# Films with (001) faces: work function and mean nearest-neighbour distance

We used SIESTA with PBE to calculate the work function and mean nearest-neighbour distance of 10 films with (001) faces. The table shows the values.

| crystal | crystal structure | film | work function (eV) | mean nearest-neighbour distance (Å) |
|---|---|---|---|---|
| Na(001) | Pm-3n | 14.1 Å | 1.833 | 3.3887 |
| Sr2AuC(001) | Cmcm | 10.0 Å | 2.225 | 2.7398 |
| Li2Ag5(001) | C2/m | 8.6 Å | 2.567 | 2.7699 |
| W(001) | bcc | 4.8 Å | 3.616 | 2.6988 |
| Mn2Fe5Ni7(001) | – | 9 Å, Mn at the surface | 3.621 | 2.4603 |
| MgAl2Cu(001) | – | 7 Å, Al at the surface | 3.805 | 2.5422 |
| Ag2Au3(001) | – | 7 Å, Ag at the surface | 3.937 | 2.8542 |
| Cu2Pd3(001) | – | 10 Å, Cu at the surface | 4.131 | 2.6299 |
| IrO2(001) | rutile | 4.7 Å | 4.678 | 1.9154 |
| VO2(001) | P4_2/mnm | 7.1 Å | 4.713 | 1.8370 |

Crystals with a larger mean nearest-neighbour distance mostly have a smaller work function. Ag2Au3(001) and W(001) go against this tendency. The mean nearest-neighbour distance of Ag2Au3(001) is larger (2.8542 Å against 2.6988 Å), yet its work function is larger (3.937 eV against 3.616 eV).

The largest work function in the table is that of VO2(001), 4.713 eV. The smallest is that of Na(001), 1.833 eV. Although Sr2AuC(001) and W(001) have similar mean nearest-neighbour distances, 2.7398 Å and 2.6988 Å, their work functions of 2.225 eV and 3.616 eV are clearly different.